Results for crystals that contain bismuth: band gaps

For 6 crystals that contain bismuth, the band gaps were calculated with PBE+D3 using Quantum ESPRESSO, and the results are gathered in the following table. The calculations start from crystal structures that had already been relaxed with PBE+D3(BJ). It should be kept in mind that the mean atomic mass is determined by the formula and is not an outcome of the calculations.

| crystal | mean atomic mass (u) | band gap (eV) |
|---|---|---|
| BiSCl (Pnma) | 92 | 1.797 |
| BiSbS3 (R3m) | 85 | 0.383 |
| PbBi4Te7 (P-3m1) | 161 | 0.333 |
| Bi2Sb2Se3S3 (R3m) | 99 | 0.319 |
| BiSbSe2 (P3m1) | 122 | 0.000 |
| Bi2Te (P-3m1) | 182 | 0.000 |

On the whole, crystals with a higher mean atomic mass tend to have a smaller band gap, although the tendency is not without exceptions. An exception can be seen in BiSCl compared with BiSbS3, since BiSCl has a higher mean atomic mass (92 u as opposed to 85 u) but a larger band gap (1.797 eV as opposed to 0.383 eV). Averaging the band gap separately gives 0.833 eV for the 3 crystals that contain sulfur and 0.111 eV for the rest of the table. With PBE+D3, band gaps generally come out smaller than in measurements.